Table of gap between filled and empty levels and defect formation energy for tellurium vacancies

Listed below are 7 tellurium vacancies with their gap between filled and empty levels and defect formation energy, all calculated in VASP 6.6.1 with PBEsol.

```json
[
  {"crystal": "Al4TeSeS2", "crystal structure": "–", "defect": "Te vacancy, sheet, cell of 31 atoms", "gap between filled and empty levels (eV)": 1.347, "defect formation energy (eV)": 1.775},
  {"crystal": "MgZn2Te3", "crystal structure": "P-4m2", "defect": "Te vacancy (site 1 of 4), cell of 23 atoms", "gap between filled and empty levels (eV)": 1.257, "defect formation energy (eV)": 2.855},
  {"crystal": "KLiTe", "crystal structure": "P4/nmm", "defect": "Te vacancy, +1.5% biaxial strain in the (001) plane, cell of 23 atoms", "gap between filled and empty levels (eV)": 0.785, "defect formation energy (eV)": 3.939},
  {"crystal": "MgMnTe2", "crystal structure": "P3m1", "defect": "Te vacancy (site 6 of 6), cell of 35 atoms", "gap between filled and empty levels (eV)": 0.154, "defect formation energy (eV)": 3.604},
  {"crystal": "GaGeTe", "crystal structure": "–", "defect": "Te vacancy, sheet, cell of 23 atoms", "gap between filled and empty levels (eV)": 0.139, "defect formation energy (eV)": 2.478},
  {"crystal": "Y2TeO2", "crystal structure": "I4/mmm", "defect": "Te vacancy, cell of 24 atoms", "gap between filled and empty levels (eV)": 0.042, "defect formation energy (eV)": 3.479},
  {"crystal": "CdPbTeSe", "crystal structure": "R3m", "defect": "Te vacancy, +3% biaxial strain in the (0001) plane, cell of 27 atoms", "gap between filled and empty levels (eV)": 0.028, "defect formation energy (eV)": 1.766}
]
```

The gap between filled and empty levels does not follow the defect formation energy in any clear way here. With almost equal defect formation energy, 1.775 eV for the Te vacancy in Al4TeSeS2 and 1.766 eV for the Te vacancy in CdPbTeSe, the two differ clearly in gap between filled and empty levels: 1.347 eV against 0.028 eV. The gap between filled and empty levels ranges from 0.028 eV for the Te vacancy in CdPbTeSe to 1.347 eV for the Te vacancy in Al4TeSeS2.

The defects are neutral, and their energies are for atoms exchanged with the pure elements.